**Films with (100) faces: band gap, electron affinity and ionisation energy**

With PBEsol in VASP, we calculate the band gap, electron affinity and ionisation energy of 17 films with (100) faces and list them below. Before these calculations, we relax the crystal structures with PBE.

```
crystal          crystal structure    film  band gap (eV)  electron affinity (eV)  ionisation energy (eV)
BaSn2PbO6(100)               I-42m   8.8 Å          0.977                     4.8                    5.80
TiO2(100)                     C2/m  11.8 Å          2.788                     4.8                    7.55
Al3AsP2(100)                 I-4m2   9.9 Å          0.826                     4.7                    5.53
AlGaO3(100)                   C2/m  20.9 Å          2.672                     4.3                    6.99
LaVO4(100)                I4_1/amd  11.3 Å          2.821                     4.2                    7.02
ZrTiO4(100)                   C2/m  10.3 Å          1.909                     4.1                    6.06
ScInO3(100)                   C2/m   5.8 Å          2.567                     4.0                    6.58
ZnSO4(100)                     I-4   5.0 Å          4.238                     4.0                    8.25
Sr2RuMoO6(100)                I4/m  11.2 Å          0.151                     3.9                    4.08
Ta2O5(100)                    Cmmm   3.9 Å          2.902                     3.9                    6.82
LiBeAs(100)                 P4/nmm   5.6 Å          0.474                     3.8                    4.29
Zn4CdTe5(100)                I-4m2   8.9 Å          1.534                     3.7                    5.24
ZrO2(100)                   Pca2_1   8.0 Å          3.701                     3.5                    7.17
CdSn2O3(100)                  C2/m  13.7 Å          1.245                     3.0                    4.26
Lu2Si3N4O3(100)            P-42_1m   3.8 Å          2.427                     2.9                    5.31
KClO3(100)                    Pnma  13.8 Å          5.325                     1.2                    6.53
Sr2MgB2O6(100)                C2/m   8.0 Å          3.310                     1.1                    4.43
```

- On the whole, the crystals with the larger band gap also have the higher ionisation energy.
- The tendency fails for KClO3(100) against TiO2(100): the band gap of KClO3(100) is larger (5.325 eV versus 2.788 eV), and still its ionisation energy is lower (6.53 eV versus 7.55 eV).
- Another exception appears when we compare Sr2MgB2O6(100) with ZrTiO4(100). Although Sr2MgB2O6(100) shows the larger band gap (3.310 eV against 1.909 eV for ZrTiO4(100)), its ionisation energy is lower, with 4.43 eV against 6.06 eV.
- Of all entries, ZnSO4(100) shows the highest ionisation energy (8.25 eV), while Sr2RuMoO6(100) shows the lowest ionisation energy (4.08 eV).